The following entries cover 7 crystals of space group R3m that contain oxygen. Their effective electron mass, formation energy and minimum direct gap are calculated values, obtained with r2SCAN in VASP 6.6.1. The mean atomic mass requires no calculation beyond the formula itself.

```
crystal,electron mass (mₑ),formation energy (eV/atom),minimum direct gap (eV),mean atomic mass (u)
KClO3,1.1,-0.828,5.587,24.5
RbClO3,1.2,-0.839,5.734,33.8
CsClO3,1.4,-0.853,5.851,43.3
NaCNO,0.6,-1.084,5.182,16.3
GaAsO3,0.4,-1.626,4.103,38.5
Mg4Zn3O7,0.4,-2.405,3.045,29.0
Mg3AlGaO6,0.4,-2.751,3.806,24.1
```

There is a general tendency for the minimum direct gap to be larger in crystals with a larger effective electron mass. Splitting the table gives a mean effective electron mass of 1.2 mₑ for the 3 crystals that contain chlorine and of 0.5 mₑ for all others.